In the table that follows, each of 10 crystals that contain nitrogen is listed with its minimum direct gap, elastic constant C12 and refractive index, as calculated in VASP with LDA.

| crystal | structure | minimum direct gap (eV) | C12 (GPa) | long-wavelength refractive index |
|---|---|---|---|---|
| MgBe2N2 | P-3m1 | 5.5 | 76 | 2.13 |
| HfSi4GeN8 | R3m | 1.5 | 146 | 2.54 |
| AlN | wurtzite | 4.4 | 145 | 2.12 |
| AgPN2 | I-42d | 2.8 | 150 | 2.47 |
| AlN | zinc blende | 4.4 | 168 | 2.13 |
| ScAlInN3 | P3m1 | 2.1 | 143 | 2.84 |
| ScInN2 | P3m1 | 1.6 | 136 | 2.61 |
| BN | wurtzite | 8.3 | 147 | 2.14 |
| GaN | wurtzite | 2.1 | 139 | 2.38 |
| Al5GaN6 | P31m | 4.0 | 143 | 2.16 |

- Of all the crystals in the table, AlN (zinc blende) has the highest elastic constant C12, 168 GPa, and MgBe2N2 the lowest, 76 GPa.
- The minimum direct gap does not follow the elastic constant C12 in any obvious way here.
- Consider BN 147 GPa, AlN (wurtzite) 145 GPa, GaN 139 GPa. Here one element moves down its group while the rest stays the same, and the elastic constant C12 drops with every step.